The table lists the mean nearest-neighbour distance and density of 19 crystals that contain sulfur, calculated with PBE+D4 in CP2K.

```
crystal       structure  mean nearest-neighbour distance (Å)  density (g/cm³)
Mg2SeS            P-4m2                               2.4968              2.7
Li3PSe3S             Cm                               2.2641              3.1
Al4TeSeS2           R3m                               2.4406              3.3
Mg3CdSe2S2           Cm                               2.4834              3.4
SeS2                 C2                               2.1530              3.4
LiGaSeS            P3m1                               2.4046              3.7
GaS                R-3m                               2.3440              4.0
Mg3ZnHg2S6         P3m1                               2.4539              4.3
GaInS2            P-6m2                               2.4456              4.4
Zn2SeS            P-4m2                               2.3744              4.7
Ga4TeSeS2           R3m                               2.4447              4.8
GaS           NiAs type                               2.6145              4.8
Cd4SeS3           P-43m                               2.5690              4.9
In2SeS            P-3m1                               2.6033              5.1
Cd2SeS            P-4m2                               2.5858              5.1
Zn8Te4SeS3        I-4m2                               2.4447              5.2
ZnCd3Te2S2         Cmm2                               2.5246              5.3
Zn2Cd4Te4SeS         C2                               2.6229              5.6
As2Te2S             R3m                               2.7310              6.0
```

Among these crystals, the density reached its maximum of 6.0 g/cm³ for As2Te2S and its minimum of 2.7 g/cm³ for Mg2SeS. On the whole, the density and the mean nearest-neighbour distance rose together: crystals whose density was higher mostly also had a larger mean nearest-neighbour distance. For Zn2SeS and Mg2SeS, the relation was reversed: Zn2SeS had the higher density (4.7 g/cm³, compared with 2.7 g/cm³), yet its mean nearest-neighbour distance (2.3744 Å) was smaller than that of Mg2SeS (2.4968 Å).